**A table of minimum direct gap and electron affinity for films that contain sodium**

For 7 films that contain sodium we list here the minimum direct gap and electron affinity, which were obtained from calculations with PBEsol, carried out in GPAW.

| crystal | crystal structure | film | minimum direct gap (eV) | electron affinity (eV) |
|---|---|---|---|---|
| NaF(110) | rock salt | 13.1 Å | 4.995 | 1.2 |
| NaSnN(11-20) | P6_3mc | 6.6 Å | 0.785 | 2.7 |
| Na3Bi(0001) | P6_3/mmc | 9.6 Å | 0.158 | 2.7 |
| KNaI2(11-20) | R-3m | 4.7 Å | 3.696 | 2.0 |
| KNaF2(11-20) | R-3m | 3.5 Å | 5.047 | 1.1 |
| Na2Se3(110) | Cmc2_1 | 5.8 Å | 1.353 | 3.3 |
| NaBH4(001) | P4_2/nmc | 5.8 Å | 5.829 | 0.9 |

- The minimum direct gap and the electron affinity tend to run in opposite directions: where the minimum direct gap is larger, the electron affinity is mostly smaller.
- Compare Na2Se3(110) and Na3Bi(0001). Although the minimum direct gap of Na2Se3(110) is larger (1.353 eV against 0.158 eV), its electron affinity (3.3 eV) is larger than the 2.7 eV of Na3Bi(0001).
- The electron affinities range from 0.9 eV for NaBH4(001) up to 3.3 eV for Na2Se3(110).